### How crystals of space group Im-3m compare in mean nearest-neighbour distance and density

None of the numbers below were measured. The mean nearest-neighbour distance and density of these 10 crystals of space group Im-3m were calculated with EAM in LAMMPS. Unlike the other properties, the mean atomic mass needs no calculation beyond simple arithmetic, since it comes straight from the formula.

| crystal | mean nearest-neighbour distance (Å) | mean atomic mass (u) | density (g/cm³) |
|---|---|---|---|
| Fe5Co3 | 2.46 | 57.0 | 8.27 |
| Fe4Co3Ni | 2.46 | 57.4 | 8.35 |
| Fe7Pd | 2.50 | 62.2 | 8.58 |
| TiMo7 | 2.74 | 89.9 | 9.45 |
| ZrCu4Pd3 | 2.65 | 83.1 | 9.67 |
| FeMo7 | 2.70 | 90.9 | 9.94 |
| AgMo7 | 2.75 | 97.4 | 10.15 |
| Al4NiPt3 | 2.66 | 94.0 | 10.76 |
| Ta7Ag | 2.87 | 171.8 | 15.75 |
| Au7Mo | 2.81 | 184.3 | 17.83 |

The mean nearest-neighbour distance generally follows the mean atomic mass. Crystals with a higher mean atomic mass mostly show a larger mean nearest-neighbour distance, even if not all of them do. Compare Al4NiPt3 with TiMo7. Al4NiPt3 has a higher mean atomic mass, 94.0 u against 89.9 u, and still its mean nearest-neighbour distance, at 2.66 Å, is smaller than that of TiMo7, at 2.74 Å.